Below are 12 crystals that contain lithium with their volume per atom and band gap. The values come from calculations with vdW-DF-cx, run in VASP.

| crystal | structure | volume per atom (Å³) | band gap (eV) |
|---|---|---|---|
| LiAg2 | cubic Laves | 18.9 | 0.0 |
| LiCrTe2 | P-3m1 | 22.5 | 0.0 |
| Li2PbBiP | P4mm | 24.4 | 0.0 |
| LiZn2Au | Heusler | 14.6 | 0.0 |
| Li2PbBiN | P4mm | 19.2 | 0.0 |
| Li2PbBiSb | P4mm | 28.4 | 0.0 |
| LiSbTe2 | R-3m | 27.7 | 0.7 |
| LiTa2AgO6 | R3 | 11.5 | 2.2 |
| Li2Se | antifluorite | 18.2 | 3.0 |
| LiN3 | C2/m | 10.7 | 3.7 |
| LiTaO3 | R3c | 10.6 | 3.7 |
| Li2HCl | R-3m | 13.3 | 4.1 |

In general, the larger the band gap, the smaller the volume per atom. An exception is LiSbTe2. It has a larger band gap than LiAg2 (0.7 eV and 0.0 eV), yet a larger volume per atom (27.7 Å³ and 18.9 Å³). Of these crystals, Li2PbBiSb has the largest volume per atom, at 28.4 Å³. LiTaO3 has the smallest volume per atom, at 10.6 Å³. The mean volume per atom is 24.0 Å³ for the 3 crystals that contain lead and 16.4 Å³ for the rest.